Calculations with PBE+U in VASP 6.6.1 provided the net spin moment per atom, volume per atom and formation energy for the 13 crystals that contain aluminium in the following table. From the formula alone follows the mean atomic mass, so this column is not a calculated result.

| crystal | structure | net moment per atom (μB) | volume per atom (Å³) | mean atomic mass (u) | formation energy (eV/atom) |
|---|---|---|---|---|---|
| SrGd2Al2O7 | I4/mmm | 1.167 | 11.6 | 47 | -3.606 |
| LiAlNiF6 | P321 | 0.222 | 10.4 | 23 | -3.230 |
| LiCr3Al8O17 | Cm | 0.103 | 11.4 | 22 | -3.065 |
| Ca2Al3CoO8 | P2_1 | 0.000 | 13.4 | 25 | -3.037 |
| BaCrAlO4 | C2 | 0.429 | 15.8 | 40 | -2.868 |
| Al7FeBi4O18 | P2 | 0.167 | 12.6 | 46 | -2.713 |
| AlFeAg2F7 | Imma | 0.000 | 13.5 | 39 | -2.569 |
| AlNi2O4 | spinel | 0.429 | 9.9 | 30 | -1.928 |
| Gd3ZnAlS7 | P6_3 | 1.750 | 21.8 | 66 | -1.900 |
| Eu2Al2GeS7 | P-42_1m | 1.167 | 25.0 | 55 | -1.570 |
| Gd2Al4Ga8Pd | P4/nbm | 0.000 | 19.2 | 72 | -0.366 |
| GdZn2Al | R-3m | 0.000 | 19.6 | 79 | -0.320 |
| EuMn4Al8 | I4/mmm | 0.000 | 15.6 | 45 | -0.253 |

At 25.0 Å³, the volume per atom of Eu2Al2GeS7 is the largest in the table, while AlNi2O4 has the smallest, 9.9 Å³. Crystals with a higher mean atomic mass mostly have a larger volume per atom as well. One case against the tendency: SrGd2Al2O7, with a higher mean atomic mass than BaCrAlO4 (47 u against 40 u), has a volume per atom of 11.6 Å³, which is smaller than the 15.8 Å³ of BaCrAlO4. Likewise, the pair of Al7FeBi4O18 and AlFeAg2F7 does not follow the pattern, since Al7FeBi4O18 has the higher mean atomic mass (46 u against 39 u) while its volume per atom (12.6 Å³) is smaller than that of AlFeAg2F7 (13.5 Å³). A mean volume per atom of 12.4 Å³ holds for the 6 crystals that contain oxygen, against 17.9 Å³ for all others. A calculated result does not mean that a crystal can be made. Some entries here exist only on paper.